This table holds calculated distance to the site's neighbours and change in volume per atom for 11 point defects in crystals that contain selenium. The calculations were done in VASP at the r2SCAN+rVV10 level.

| crystal | crystal structure | defect | mean distance to neighbours (Å) | change in volume (%) |
|---|---|---|---|---|
| InSe | P6_3/mmc | 25% Co | 2.3070 | -15.50 |
| PtSeS | P3m1 | 25% P | 2.3760 | -3.47 |
| ZrSe2 | CdI2 type | W-doped, cell of 27 atoms | 2.5836 | -2.85 |
| WSe2 | P6_3/mmc | Cr-doped, cell of 24 atoms | 2.4602 | -0.87 |
| NbWSe3S | P3m1 | 4.17% As | 2.5351 | 0.01 |
| TiMoTe2Se2 | P3m1 | 25% I | 2.8280 | 0.37 |
| PdSe2 | Pa-3 | Bi-doped, cell of 24 atoms | 2.7083 | 1.63 |
| WMoSe2S2 | P3m1 | Bi-doped, cell of 36 atoms | 2.8764 | 2.22 |
| Sn4Se3S5 | P3m1 | 25% Bi | 2.8211 | 2.27 |
| TiSnSe4 | P-3m1 | 25% Bi | 3.2510 | 3.44 |
| Ge4Se3S | Pm | 16.7% Bi | 2.8722 | 4.02 |

No crystal in the table exceeds the distance to the site's neighbours of TiSnSe4 with 25% Bi, which is 3.2510 Å, and none falls below that of InSe with 25% Co, which is 2.3070 Å. As a rule, the distance to the site's neighbours is larger where the change in volume per atom is larger, though the rule is not strict. Compare Cr-doped WSe2 with W-doped ZrSe2. The change in volume per atom of Cr-doped WSe2 is larger (-0.87 % against -2.85 %), while its distance to the site's neighbours is smaller (2.4602 Å against 2.5836 Å), contrary to the tendency.